**Calculated effective electron mass, band gap and volume per atom of crystals of four elements**

Data: effective electron mass, band gap and volume per atom of 9 crystals of four elements, each value calculated in VASP with r2SCAN. These results do not establish that each crystal can be made. Some of the structures exist only on paper.

```
crystal              electron mass (mₑ)  band gap (eV)  volume per atom (Å³)
Ga2CdGeAs4 (I-42m)                 0.03           0.42                 24.01
MgSc4ZnSe8 (F-43m)                 0.32           0.96                 24.38
AlGaIn2N4 (I-4)                    0.15           1.36                 13.04
MgCd2SeS2 (Imm2)                   0.19           2.06                 25.58
Ba3HfTi2O9 (P4/mmm)                0.71           2.19                 13.36
Li2TiTeO6 (R3)                     0.97           2.94                  9.83
Na2SrSnS4 (I-42m)                  0.35           2.96                 25.39
La2ScAlO6 (P-6m2)                  1.00           3.65                 14.33
KLuZr2O6 (Pmm2)                    0.51           4.22                 14.69
```

The band gap and the effective electron mass tend to rise together. Na2SrSnS4 and Ba3HfTi2O9 run against this tendency. Na2SrSnS4 has the larger band gap, 2.96 eV against 2.19 eV, but its effective electron mass, 0.35 mₑ, is smaller than the 0.71 mₑ of Ba3HfTi2O9. The same deviation also occurs for KLuZr2O6 and Li2TiTeO6. With 4.22 eV, KLuZr2O6 has the larger band gap of the two (Li2TiTeO6: 2.94 eV), yet its effective electron mass of 0.51 mₑ is smaller than the 0.97 mₑ of Li2TiTeO6. The largest effective electron mass belongs to La2ScAlO6 (1.00 mₑ), the smallest effective electron mass to Ga2CdGeAs4 (0.03 mₑ).